The table below lists the formation energy, shear modulus and Debye temperature of 11 crystals of three elements, calculated with PET-OMat-S in UPET. The column for the mean atomic mass requires no calculation, as it is given by the formula of each crystal.

```
crystal   structure  formation energy (eV/atom)  shear modulus (GPa)  mean atomic mass (u)  elastic Debye temperature (K)
Ca3SeS2       P-3m1                      -2.108                36.17                    44                            395
Na2NiAs2       Cmcm                      -0.353                16.00                    51                            240
Al2SbP         Pmm2                      -0.331                34.87                    52                            361
Co5PtSi3       Amm2                      -0.369                67.62                    64                            404
TiAl2Pt     Heusler                      -0.621                40.63                    74                            303
TaNbN2         Fdd2                      -1.177               220.30                    75                            652
Mo6As5P       P-62m                      -0.292               113.83                    82                            480
Ca2AuGe        Amm2                      -0.666                23.94                    87                            230
ZrHf4N5        Immm                      -1.810               134.26                    88                            480
In2AgSn      P4/mmm                       0.013                 8.18                   114                            120
CoNi2Pt3       P2/m                      -0.102                89.54                   127                            334
```

On the whole, crystals with a higher Debye temperature also tend to have a higher shear modulus, although the trend is not without exceptions. Ca3SeS2 is one case that doesn't fit. Its Debye temperature of 395 K is higher than the 334 K of CoNi2Pt3. Its shear modulus of 36.17 GPa is lower than the 89.54 GPa of CoNi2Pt3. The shear modulus is highest for TaNbN2, where it reaches 220.30 GPa, and lowest for In2AgSn, where it comes to 8.18 GPa.